**Films that contain tin: band gap, electron affinity and ionisation energy**

Each row is one of 15 films that contain tin, with its calculated band gap, electron affinity and ionisation energy. The method was HSE06@PBE, and the program was GPAW 26.7.0. Before these calculations, each structure was relaxed with r2SCAN.

```
crystal	crystal structure	film	band gap (eV)	electron affinity (eV)	ionisation energy (eV)
GeSnO4(100)	I-4m2	7.8 Å	3.27	4.8	8.1
GeSnN2(010)	Ima2	3.8 Å	1.81	3.6	5.4
SiGe2Sn(110)	I-42d	8.4 Å, H-capped	1.72	3.1	4.8
GeSnTeSe(11-20)	R3m	6.3 Å	0.97	4.0	5.0
BaSnS2(010)	P2_1/c	18.1 Å	2.51	1.8	4.3
SnO2(110)	rutile	13.5 Å	2.43	6.4	8.9
Cs2SnCl6(110)	Fm-3m	7.3 Å	4.33	3.9	8.2
SnS2(001)	Fd-3m	7.9 Å	1.93	4.7	6.6
GeSnSe2(110)	Cmc2_1	4.2 Å	1.77	4.0	5.7
Si3Sn(100)	Pmn2_1	4.0 Å, H-capped	2.67	2.7	5.4
MgSnAs2(110)	I-42d	10.8 Å	1.40	4.1	5.5
Rb2SnBr6(111)	Fm-3m	12.3 Å	2.57	4.6	7.2
Si5Sn(010)	Imm2	11.9 Å, H-capped	1.20	3.4	4.6
SnSeS(110)	Imma	5.3 Å	1.86	4.5	6.3
GeSnTe2(010)	Cm	8.6 Å	1.09	3.8	4.9
```

Sort the rows by electron affinity, and the ionisation energy mostly rises along with it. One exception is SnSeS(110). Its electron affinity is larger than that of Cs2SnCl6(110), 4.5 eV against 3.9 eV. Yet its ionisation energy is lower, 6.3 eV against 8.2 eV. GeSnTe2(010) and Si3Sn(100) are another exception. GeSnTe2(010) has the larger electron affinity, 3.8 eV against 2.7 eV. Yet its ionisation energy is lower, 4.9 eV against 5.4 eV. At the top for ionisation energy stands SnO2(110), with 8.9 eV. At the bottom stands BaSnS2(010), with 4.3 eV.